This table holds the formation energy, volume per atom and band gap of 18 crystals of space group P-3m1 that contain oxygen. The numbers come from PBEsol calculations run in VASP 6.6.1. Note the difference: the mean atomic mass is not computed. It is fixed by the formula.

| crystal | formation energy (eV/atom) | mean atomic mass (u) | volume per atom (Å³) | band gap (eV) |
|---|---|---|---|---|
| TiSi2O6 | −2.17 | 22.2 | 8.34 | 0.9 |
| Mg5ZnO6 | −2.58 | 23.6 | 9.40 | 3.4 |
| K3LiCr2O8 | −2.07 | 25.4 | 14.59 | 2.9 |
| Na2NiO2 | −0.93 | 27.3 | 13.60 | 0.0 |
| Li2ScRhO4 | −2.03 | 28.2 | 12.00 | 1.0 |
| K3Cr2CuO8 | −1.85 | 29.5 | 14.33 | 1.2 |
| LiNbO2 | −2.03 | 33.0 | 10.44 | 0.0 |
| Al2GaInO6 | −2.42 | 33.5 | 10.26 | 2.6 |
| ZnCu2O3 | −0.76 | 40.1 | 9.35 | 0.0 |
| LaFeO3 | −2.07 | 48.6 | 12.85 | 0.2 |
| TiZnAg2O4 | −1.37 | 49.1 | 12.23 | 0.0 |
| HfSn2O6 | −2.24 | 56.9 | 10.86 | 1.5 |
| GaCu2BiO4 | −0.98 | 58.7 | 13.65 | 0.6 |
| Hf2NbO6 | −3.21 | 60.7 | 10.41 | 0.0 |
| Sr3SeO2 | −2.44 | 62.3 | 20.63 | 1.5 |
| Ba3Hf2TiO9 | −3.40 | 64.1 | 13.74 | 2.6 |
| La2O3 | −3.52 | 65.2 | 15.94 | 3.8 |
| HfTi2Pb3O9 | −2.48 | 69.3 | 12.71 | 2.0 |

Crystals with a higher formation energy tend to have a smaller band gap. The trend is not strict. For K3LiCr2O8 the formation energy is −2.07 eV/atom, for Hf2NbO6 it is −3.21 eV/atom. So K3LiCr2O8 has the higher formation energy. But the band gap of K3LiCr2O8 (2.9 eV) is larger than that of Hf2NbO6 (0.0 eV). Similar formation energy does not mean similar band gap. K3LiCr2O8 has −2.07 eV/atom and LiNbO2 has −2.03 eV/atom. But the band gap is 2.9 eV for K3LiCr2O8 and 0.0 eV for LiNbO2.